Calculated band gap, mean nearest-neighbour distance and density of crystals of two elements

The table below lists the band gap, mean nearest-neighbour distance and density of 13 crystals of two elements, as calculated with r2SCAN+D3(BJ) in the unnamed plane-wave code. The values of mean atomic mass were taken from the formulas and are not outputs of the calculations.

\begin{tabular}{lrrrrr}
\hline
crystal & structure & band gap (eV) & mean nearest-neighbour distance (Å) & density (g/cm³) & mean atomic mass (u) \\
\hline
CF4 & C2/c & 10.5 & 1.324 & 2.31 & 18 \\
Al2O3 & R-3c & 7.2 & 1.851 & 4.02 & 20 \\
CBr4 & C2/c & 3.0 & 1.945 & 3.70 & 66 \\
BP & wurtzite & 1.1 & 1.951 & 3.01 & 21 \\
TiO2 & R3m & 0.9 & 1.992 & 3.92 & 27 \\
AuO & P2\_1/c & 0.3 & 2.010 & 12.22 & 106 \\
MoB & I4\_1/amd & 0.0 & 2.082 & 8.71 & 53 \\
TiS5 & Cmcm & 0.0 & 2.249 & 2.86 & 35 \\
CuCl2 & C2/m & 0.7 & 2.277 & 3.48 & 45 \\
CdF2 & fluorite & 3.8 & 2.326 & 6.44 & 50 \\
MgS & wurtzite & 4.2 & 2.437 & 2.10 & 28 \\
AgPd3 & I4/mmm & 0.0 & 2.754 & 11.70 & 107 \\
NbW & Cmmm & 0.0 & 2.777 & 13.91 & 138 \\
\hline
\end{tabular}

The data indicate that density and mean atomic mass tend to increase together. A higher density is mostly accompanied by a higher mean atomic mass. This does not hold for Al2O3 and TiS5. The density is 4.02 g/cm³ for Al2O3 and 2.86 g/cm³ for TiS5, whereas the mean atomic mass is 20 u for Al2O3 and 35 u for TiS5, so that the mean atomic mass of Al2O3 is lower. Density is mean atomic mass over volume per atom, so TiS5 can be less dense than Al2O3 while having heavier atoms. Its volume per atom of 20.13 Å³, against 8.43 Å³ for Al2O3, explains the difference. The highest density in the table belongs to NbW (13.91 g/cm³). The lowest belongs to MgS (2.10 g/cm³).